## Surface energy and mean nearest-neighbour distance for a set of films that contain silicon

The following table gives the calculated surface energy and mean nearest-neighbour distance for each of 10 films that contain silicon. All values were obtained with PET-OMat-S in UPET.

| crystal | crystal structure | film | surface energy (J/m²) | mean nearest-neighbour distance (Å) |
|---|---|---|---|---|
| Si2GeC(100) | Pmn2_1 | 6.7 Å | 0.7 | 1.99 |
| ScVSi2(010) | Pmc2_1 | 5.0 Å | 1.6 | 2.49 |
| PdPtSi2(010) | P2_1/m | 5.3 Å | 1.3 | 2.41 |
| HfNi2Si2(100) | I4/mmm | 9.3 Å | 2.1 | 2.36 |
| Zr2SiC(010) | Pmc2_1 | 15.1 Å | 1.9 | 2.36 |
| ZrSi(010) | Pnma | 7.6 Å | 1.8 | 2.57 |
| Si2GeN4(010) | P2_1/m | 4.5 Å | 2.5 | 1.71 |
| VCoSi(110) | half-Heusler | 9.5 Å | 2.5 | 2.29 |
| Zr2Si3Ge(100) | C2 | 9.0 Å | 1.5 | 2.61 |
| Ni2RuSi6(100) | I4/mmm | 5.8 Å | 1.3 | 2.33 |

No clear tendency links the mean nearest-neighbour distance with the surface energy in this set of crystals. The largest mean nearest-neighbour distance in the table belongs to Zr2Si3Ge(100) (2.61 Å), the smallest to Si2GeN4(010) (1.71 Å). The crystals HfNi2Si2(100) and Ni2RuSi6(100) have nearly the same mean nearest-neighbour distance (2.36 Å and 2.33 Å) but clearly different surface energies (2.1 J/m² and 1.3 J/m²).